Crystals of space group Fm-3m that contain oxygen and their minimum direct gap, formation energy and lattice parameter a

What follows is a table of 11 crystals of space group Fm-3m that contain oxygen with their minimum direct gap, formation energy and lattice parameter a. None of the values is measured. All were calculated at the LDA level using GPAW.

| crystal | minimum direct gap (eV) | formation energy (eV/atom) | a (Å) |
|---|---|---|---|
| Ba2TaBiO6 | 2.422 | −2.8477 | 8.496 |
| Ba2TiPbO6 | 1.925 | −2.7595 | 8.163 |
| ZrSnPb2O6 | 2.465 | −2.2500 | 8.115 |
| NaLaZr2O6 | 2.752 | −3.4110 | 8.113 |
| NaLaHf2O6 | 2.844 | −3.4486 | 8.091 |
| Ba2ZnWO6 | 3.206 | −2.8187 | 8.002 |
| Ba2TaGaO6 | 3.995 | −3.1129 | 7.984 |
| Mg2ZrSnO6 | 0.991 | −2.3577 | 7.963 |
| Sr2NbAlO6 | 3.146 | −3.4257 | 7.690 |
| Ca2NbAlO6 | 3.099 | −3.3595 | 7.577 |
| Mg2NbAlO6 | 1.716 | −2.7577 | 7.491 |

In this set, the minimum direct gap does not follow the lattice parameter a in any recognisable way. The mean lattice parameter a is 7.586 Å for the 3 crystals that contain niobium and 8.116 Å for all the others.